The values below are calculated with rVV10 in VASP and cover the density, minimum direct gap and volume per atom of 12 crystals that contain selenium.

| crystal | density (g/cm³) | minimum direct gap (eV) | volume per atom (Å³) |
|---|---|---|---|
| PdPtSe4O10 (P-1) | 5.457 | 0.611 | 14.79 |
| MoSeS (P3m1) | 5.807 | 0.870 | 19.73 |
| SiSeS (P3m1) | 3.762 | 1.306 | 20.47 |
| WMoSe4 (P-3m1) | 7.678 | 1.146 | 21.47 |
| WSe2 (P6_3/mmc) | 8.790 | 1.397 | 21.52 |
| SiSe2 (CdI2 type) | 4.599 | 0.968 | 22.39 |
| Ge2SeS (Pmc2_1) | 4.490 | 1.254 | 23.70 |
| Zr3Se2S4 (P-3m1) | 4.289 | 0.974 | 24.08 |
| HfSeS (P-3m1) | 6.615 | 0.987 | 24.23 |
| Th2SeS5 (Pm) | 5.427 | 1.692 | 26.90 |
| SbSe2 (C2/m) | 5.418 | 0.560 | 28.57 |
| GeBi2Te2Se2 (R3m) | 6.829 | 0.232 | 31.40 |

The largest volume per atom belongs to GeBi2Te2Se2, with 31.40 Å³. At the other end, the volume per atom of PdPtSe4O10 is smallest, with 14.79 Å³. Across the table, the minimum direct gap does not follow the volume per atom in any clear way.